**Density, minimum optical phonon frequency and maximum zone-centre phonon frequency without LO shift of crystals of space group P4mm**

For 6 crystals of space group P4mm the table gives density, minimum optical phonon frequency and maximum zone-centre phonon frequency without LO shift, each value calculated at the vdW-DF-cx level with SIESTA 5.4.2.

| crystal | density (g/cm³) | min. optical phonon at Γ (cm⁻¹) | max. phonon at Γ, no LO shift (cm⁻¹) |
|---|---|---|---|
| WMoO6 | 5.5 | -127 | 1009.2 |
| ZnSnS2 | 4.7 | -58 | 295.6 |
| ZnSnTe2 | 6.1 | 17 | 178.2 |
| ZnSnSe2 | 5.7 | 41 | 205.2 |
| GePbO2 | 7.9 | 92 | 428.2 |
| MgPbO2 | 6.6 | 183 | 535.4 |

If you run down the column, GePbO2 has the highest density at 7.9 g/cm³, and ZnSnS2 has the lowest at 4.7 g/cm³. There is a tendency here: where the minimum optical phonon frequency is higher, the density is usually higher too.

The tendency does not hold for every pair. ZnSnS2 has the higher minimum optical phonon frequency (-58 cm⁻¹ against -127 cm⁻¹ for WMoO6), yet its density of 4.7 g/cm³ is lower than that of WMoO6, at 5.5 g/cm³. The 3 crystals that contain oxygen have a mean density of 6.7 g/cm³, while the others average 5.5 g/cm³. Keep in mind that the table lists imaginary frequencies as negative ones. Whenever one appears, the structure is unstable in the form we gave it.